### Computed Poisson's ratio, bulk modulus and Young's modulus for crystals that contain niobium

For 16 crystals that contain niobium, the Poisson's ratio, bulk modulus and Young's modulus were calculated with PBEsol using the unnamed code, and the results are given in the table.

| crystal | structure | Poisson's ratio | bulk modulus (GPa) | Young's modulus (GPa) |
|---|---|---|---|---|
| TiNbAl6 | P4/mmm | 0.172 | 122.2 | 240.9 |
| Li2NbVO6 | R-3 | 0.218 | 148.7 | 251.5 |
| ZrNbCN | I4_1md | 0.235 | 282.2 | 448.4 |
| TaNbMo2As8 | Pm | 0.243 | 148.3 | 228.8 |
| NbVBC | R3m | 0.245 | 278.3 | 425.5 |
| TiNbAl2Ru4 | R-3m | 0.300 | 237.8 | 284.9 |
| Nb2Fe3Mo | R-3m | 0.322 | 257.6 | 275.2 |
| NbAlCu2 | P4/mmm | 0.328 | 161.0 | 166.1 |
| TaNbIn2O8 | P2 | 0.331 | 177.2 | 180.1 |
| LaNbSe4 | C2/c | 0.342 | 60.9 | 57.8 |
| Hf5NbC3 | P31m | 0.343 | 149.7 | 141.1 |
| Nb4Ru2CN | P-3m1 | 0.346 | 261.8 | 241.2 |
| NbTlO4 | P2/c | 0.353 | 143.2 | 126.2 |
| Nb8Au | I4/mmm | 0.371 | 190.1 | 146.5 |
| ZrNbF6 | Fm-3m | 0.374 | 101.9 | 77.1 |
| Nb2Se5 | Pmmn | 0.406 | 27.8 | 15.7 |

The highest bulk modulus in the table is found for ZrNbCN (282.2 GPa), and the lowest bulk modulus for Nb2Se5 (27.8 GPa). Crystals with a higher bulk modulus tend to have a higher Young's modulus as well. An exception to this tendency is provided by Hf5NbC3 and TiNbAl6: Hf5NbC3 has the higher bulk modulus of the two (149.7 GPa against 122.2 GPa), yet its Young's modulus (141.1 GPa) is lower than that of TiNbAl6 (240.9 GPa). A mean bulk modulus of 243.0 GPa is obtained for the 4 crystals that contain carbon, and one of 148.1 GPa for the rest.